**Computed bulk modulus and shear modulus for a set of crystals of 5 elements**

Using MACE with MACE-MPA-0+D3(BJ), we calculated the bulk modulus and shear modulus of 12 crystals of 5 elements. The table summarizes the values.

| crystal | structure | bulk modulus (GPa) | shear modulus (GPa) |
|---|---|---|---|
| ZrHfSiGeO8 | I-4m2 | 209 | 87.6 |
| H5SeC9ClO | P-1 | 18 | 5.4 |
| Zn3In3AsP2Te3 | Cm | 60 | 22.0 |
| BaZrHfSnO6 | Fmm2 | 146 | 62.8 |
| LaTaSiGeO8 | I-4m2 | 198 | 80.2 |
| BaSrZrTiO6 | Pmmm | 164 | 88.7 |
| ScZn2Al2InO8 | C2/m | 173 | 76.3 |
| Bi2Sb2TeSe2S3 | Pm | 37 | 16.5 |
| Ga9In3TeSe2S9 | P31m | 33 | 20.8 |
| Zn2AlGa2InO8 | C2/m | 170 | 73.7 |
| Y2Cu2SeSO2 | Imma | 79 | 33.8 |
| Ga3In9Te2Se9S | P31m | 27 | 14.1 |

Of the crystals in the table, ZrHfSiGeO8 has the highest bulk modulus, at 209 GPa, and H5SeC9ClO has the lowest, at 18 GPa. The bulk modulus and the shear modulus mostly move in the same direction. A crystal with a higher bulk modulus usually also has a higher shear modulus.

Compare LaTaSiGeO8 and BaSrZrTiO6: the bulk modulus is higher for LaTaSiGeO8 (198 GPa as opposed to 164 GPa), yet the shear modulus of LaTaSiGeO8 is lower, at 80.2 GPa against 88.7 GPa. Taking the 5 crystals that contain selenium as one group, their mean bulk modulus is 39 GPa. The remaining crystals have a mean of 160 GPa.